We calculated effective electron mass, effective hole mass and mean nearest-neighbour distance for 10 crystals that contain lithium. The method was PBE. The program was the unnamed code. The results are listed below.

| crystal | structure | electron mass (mₑ) | hole mass (mₑ) | mean nearest-neighbour distance (Å) |
|---|---|---|---|---|
| LiAlO2 | P4_12_12 | 0.477 | 2.6 | 1.82 |
| LiAu7O4 | C2/m | 1.733 | 0.3 | 2.01 |
| Na5LiS6 | Amm2 | 0.367 | 1.0 | 2.50 |
| LiAgCl2 | Pmn2_1 | 0.440 | 1.9 | 2.44 |
| Na3Li5Se4 | P-43m | 0.269 | 0.7 | 2.72 |
| Sr3Li4PbN4 | I-42m | 1.143 | 2.3 | 2.18 |
| LiC | Immm | 0.602 | 1.9 | 1.73 |
| CsLiCdF4 | P4/mmm | 0.582 | 1.6 | 2.38 |
| Li4Ag4SO3 | Imm2 | 0.507 | 1.6 | 2.04 |
| LiCuCl2 | R-3m | 0.383 | 2.0 | 2.57 |

Where the effective electron mass is larger, the mean nearest-neighbour distance is usually smaller. Sr3Li4PbN4 and LiAlO2 run against this tendency. The effective electron mass of Sr3Li4PbN4 is larger, at 1.143 mₑ against 0.477 mₑ. Yet its mean nearest-neighbour distance is larger, at 2.18 Å against 1.82 Å. The mean nearest-neighbour distance ranges from 1.73 Å for LiC to 2.72 Å for Na3Li5Se4.